The outward shift of the neighbours and maximum shift of a host atom of point defects in crystals that contain aluminium

The values in the table are the outward shift of the neighbours and maximum shift of a host atom of 8 point defects in crystals that contain aluminium, each calculated with PBEsol in GPAW.

```
crystal      crystal structure                                                                defect  mean outward shift of neighbours (Å)  max. shift of a host atom (Å)
Al2GaIn3Sb6               P3m1                    In-on-Sb antisite (next to 4 Al), cell of 36 atoms                                -0.034                          0.087
Al2Cu                    P-3m1  Al vacancy, +2% biaxial strain in the (0001) plane, cell of 26 atoms                                -0.022                          0.157
AlGa2As3                  Imm2                                   As-on-Al antisite, cell of 30 atoms                                 0.118                          0.142
AlInAs2                  P-4m2                                   Al-on-As antisite, cell of 32 atoms                                 0.033                          0.216
Al4CuRu                 P4/mmm                                   Ru-on-Al antisite, cell of 24 atoms                                -0.021                          0.243
Al2B3N5                     C2                             N vacancy (site 2 of 3), cell of 29 atoms                                 0.137                          0.240
AlAs                     I-4m2   Al vacancy, −1% biaxial strain in the (001) plane, cell of 31 atoms                                -0.253                          0.287
AlGa3Sb3As                 R3m                                   Sb-on-As antisite, cell of 32 atoms                                 0.116                          0.126
```

There was no obvious pattern connecting the maximum shift of a host atom to the outward shift of the neighbours in this set. The 3 crystals that contain gallium had a mean maximum shift of a host atom of 0.118 Å, the rest one of 0.229 Å. The maximum shift of a host atom ranged from 0.087 Å for the In-on-Sb antisite in Al2GaIn3Sb6 to 0.287 Å for the Al vacancy in AlAs. The Ru-on-Al antisite in Al4CuRu and the N vacancy in Al2B3N5 matched closely in maximum shift of a host atom, with 0.243 Å and 0.240 Å, while their outward shifts of the neighbours of -0.021 Å and 0.137 Å were clearly apart.